For this report I calculated the Fermi velocity and density of states near the Fermi level of 6 crystals of space group R3m that contain phosphorus with r2SCAN, using VASP, and the results are collected in the table. For the geometry of each crystal I used structures relaxed earlier with PBE. The mean atomic mass in the table is not a result of my calculations. It follows directly from the formula of each crystal.

```
crystal  mean Fermi velocity (×10⁵ m/s)  DOS within 0.2 eV of the Fermi level (states/eV per atom)  mean atomic mass (u)
Mn2PBr                            1.732                                                        0.6                  55.2
LuAuPF                            3.317                                                        0.3                 105.5
MgRuP2                            3.437                                                        0.8                  46.8
LuYBiP                            6.184                                                        0.2                 126.0
GePbBiP                           7.336                                                        0.4                 129.9
SnPbBiP                           7.408                                                        0.4                 141.5
```

In general I found that a higher mean atomic mass goes together with a higher Fermi velocity, but not in every case. I noticed at least one case that does not fit. With 55.2 u, the mean atomic mass of Mn2PBr is higher than the 46.8 u of MgRuP2, but the Fermi velocity of Mn2PBr is lower, at 1.732 ×10⁵ m/s against 3.437 ×10⁵ m/s.